### Calculated minimum direct gap, volume per atom and density of crystals of space group P-3m1

For 14 crystals of space group P-3m1, the table lists minimum direct gap, volume per atom and density. These are calculated values, obtained with LDA in GPAW 26.7.0. I worked out the mean atomic mass from each formula, so it isn't a product of the calculations.

| crystal | minimum direct gap (eV) | mean atomic mass (u) | volume per atom (Å³) | density (g/cm³) |
|---|---|---|---|---|
| WSeS | 1.77 | 98 | 18.284 | 8.93 |
| AlGaCu2O4 | 2.22 | 36 | 10.243 | 5.83 |
| CaMg2Sb2 | 1.41 | 66 | 26.744 | 4.13 |
| Si2Ge | 0.98 | 43 | 20.537 | 3.47 |
| HC | 3.42 | 7 | 6.082 | 1.78 |
| LaYSc2O6 | 3.20 | 41 | 13.606 | 5.05 |
| Ca3Sb2 | 0.83 | 73 | 30.638 | 3.94 |
| Al5InN6 | 3.54 | 28 | 8.788 | 5.26 |
| MgAl2C2 | 3.00 | 20 | 11.107 | 3.06 |
| BeAl2C2 | 3.00 | 17 | 9.623 | 3.00 |
| BaZn2P2 | 0.72 | 66 | 20.780 | 5.27 |
| ZnCd2I6 | 1.77 | 117 | 32.294 | 6.01 |
| ScAgSe2 | 0.81 | 78 | 20.034 | 6.44 |
| ZrHfS4 | 1.29 | 66 | 20.865 | 5.28 |

On the whole, crystals with a higher density also have a higher mean atomic mass, though not without exceptions. AlGaCu2O4 has a higher density than Ca3Sb2 (5.83 g/cm³ against 3.94 g/cm³), but its mean atomic mass, 36 u, is lower than that of Ca3Sb2, 73 u. Ca3Sb2 has heavier atoms than AlGaCu2O4 and yet is less dense. That is entirely down to the space they occupy, a volume per atom of 30.638 Å³ against 10.243 Å³. The density ranges from 1.78 g/cm³ for HC up to 8.93 g/cm³ for WSeS.